We start with 8 films with (001) faces. Their electron affinity, band gap and ionisation energy were calculated with LDA in CP2K, and the table shows the results. Before these calculations, the structures had been relaxed with another method, r2SCAN.

```
crystal,crystal structure,film,electron affinity (eV),band gap (eV),ionisation energy (eV)
CsAgCl2(001),Cmcm,11.1 Å,3.3,2.39,5.64
TiO2(001),C2/m,12.5 Å,4.8,2.38,7.21
CaTiO3(001),Pnma,8.0 Å,4.3,2.11,6.41
Na4ZnCdS4(001),I222,10.9 Å,3.0,1.92,4.95
KNaTe(001),Pnma,4.6 Å,1.6,1.89,3.46
Na3SbS4(001),I-43m,10.7 Å,4.4,1.88,6.23
Cs2Se(001),Pnma,16.0 Å,1.5,1.41,2.96
Rb2CuBr2Cl2(001),Cmce,7.1 Å,5.6,0.68,6.30
```

At one end of the range is TiO2(001), whose ionisation energy is highest in the table at 7.21 eV, and at the other end is Cs2Se(001), whose ionisation energy is lowest, at 2.96 eV. As a rule, though not without exceptions, the crystals whose electron affinity is larger also have a higher ionisation energy. Not every pair follows this pattern. Compare Na3SbS4(001) and CaTiO3(001): Na3SbS4(001) has the larger electron affinity, 4.4 eV to 4.3 eV, and still its ionisation energy, 6.23 eV, is lower than the 6.41 eV of CaTiO3(001).